### Crystals that contain scandium compared by formation energies

The following values of the formation energies refer to 10 crystals that contain scandium and were obtained from PBEsol calculations performed with VASP 6.6.1. Unlike the other columns, the mean atomic mass is obtained from the formula alone and not from the calculations. Such calculations leave open whether all of these crystals are accessible in practice. Some of them exist only as theoretical structures.

```
crystal        structure  mean atomic mass (u)  formation energy (eV/atom)
Sc4Al3N7            Immm                    26                       −1.71
Sc2ReO5             P4/n                    45                       −2.72
YScTa2Ga4As4        C222                    90                       −0.43
Y2Sc3Al2InN8          Pm                    37                       −1.45
ScCuSO               R3m                    39                       −1.78
ScGaIn2N4             Cm                    50                       −0.44
Sc12MnCoTe4        P-62m                    65                       −0.67
ScGaCu2S4          I-42m                    46                       −0.89
ScGa3         Cu3Au type                    64                       −0.55
Li12Sc4SO11         Amm2                    17                       −2.19
```

The mean atomic mass and the formation energy tend to increase together: where the mean atomic mass is higher, the formation energy is mostly higher too. One departure from this pattern concerns Sc2ReO5 and Sc4Al3N7. The mean atomic mass of Sc2ReO5 is higher (45 u against 26 u), while its formation energy is lower (−2.72 eV/atom against −1.71 eV/atom). For the subset of 3 crystals that contain oxygen, the average formation energy amounts to −2.23 eV/atom, whereas the other crystals give an average of −0.88 eV/atom.